## Calculated formation energy and net spin moment per atom of crystals that contain palladium

Calculations with VASP at the PBE+U level have now been completed for 9 crystals that contain palladium, and the table gives their formation energy and net spin moment per atom. The mean atomic mass is not a calculated result but follows from the formula.

<table>
<tr><th>crystal</th><th>formation energy (eV/atom)</th><th>mean atomic mass (u)</th><th>net moment per atom (μB)</th></tr>
<tr><td>Gd3Pd4Bi8 (Pbam)</td><td>-0.543</td><td>171</td><td>0.5</td></tr>
<tr><td>Ba5Eu2Pd13 (P-3m1)</td><td>-0.569</td><td>119</td><td>0.7</td></tr>
<tr><td>EuAl3Pd2 (P6/mmm)</td><td>-0.727</td><td>74</td><td>1.2</td></tr>
<tr><td>Gd2InPd2 (P4/mbm)</td><td>-0.813</td><td>128</td><td>0.0</td></tr>
<tr><td>Gd3Pd2Si3 (Cmcm)</td><td>-0.896</td><td>96</td><td>0.0</td></tr>
<tr><td>CrAgPd2O4 (C2/c)</td><td>-0.978</td><td>55</td><td>0.1</td></tr>
<tr><td>Rb2Mn3PdO6 (R3m)</td><td>-1.525</td><td>45</td><td>1.1</td></tr>
<tr><td>Mn2PdO4 (Pbam)</td><td>-1.560</td><td>40</td><td>0.0</td></tr>
<tr><td>Fe3PdF8 (P1)</td><td>-2.262</td><td>35</td><td>0.0</td></tr>
</table>

Where the formation energy is higher, the mean atomic mass is usually higher too. The trend does not hold for Ba5Eu2Pd13 and Gd2InPd2. Although Ba5Eu2Pd13 has the higher formation energy (-0.569 eV/atom against -0.813 eV/atom), its mean atomic mass is lower: 119 u against 128 u. Among these crystals, Gd3Pd4Bi8 has the highest formation energy (-0.543 eV/atom) and Fe3PdF8 the lowest (-2.262 eV/atom). Of the crystals listed, 3 contain gadolinium. Their mean formation energy is -0.751 eV/atom, while the remaining ones average -1.270 eV/atom.